### Crystals of space group P-4m2, with computed mean nearest-neighbour distance and transverse speed of sound

Listed below are the mean nearest-neighbour distance and transverse speed of sound of 15 crystals of space group P-4m2. None of the values is taken from experiment: each was calculated with PBEsol, with VASP 6.6.1 used for the runs.

```
crystal      mean nearest-neighbour distance (Å)  transverse speed of sound (km/s)
Ni2NCl                                      1.96                              2.20
MgCdO2                                      2.04                              2.39
Y2O3                                        2.25                              3.13
MnBeSe2                                     2.32                              2.28
Si3Ge                                       2.37                              4.34
Al2Ga2SbAs3                                 2.49                              2.84
Al3BSb4                                     2.55                              2.68
Li2MgZnAs2                                  2.60                              3.21
TlCuTe2                                     2.64                              1.52
Al4Bi3As                                    2.66                              2.07
Ga3InSb4                                    2.68                              2.15
SiSn2Pb                                     2.70                              1.83
ZnCd2HgTe4                                  2.75                              1.58
NaLiHgTe2                                   2.90                              1.46
CsKMgTe2                                    3.18                              1.36
```

- The transverse speed of sound ranges from 1.36 km/s for CsKMgTe2 to 4.34 km/s for Si3Ge.
- As a rule, though not without exceptions, the mean nearest-neighbour distance is smaller for those crystals whose transverse speed of sound is higher.
- If Li2MgZnAs2 is compared with Ni2NCl, the tendency is seen to be reversed. The transverse speed of sound of Li2MgZnAs2 (3.21 km/s) is higher than that of Ni2NCl (2.20 km/s), whereas its mean nearest-neighbour distance (2.60 Å) is larger than that of Ni2NCl (1.96 Å).
- Averaged over the 4 crystals that contain tellurium, the transverse speed of sound comes to 1.48 km/s, against 2.65 km/s for the crystals that do not.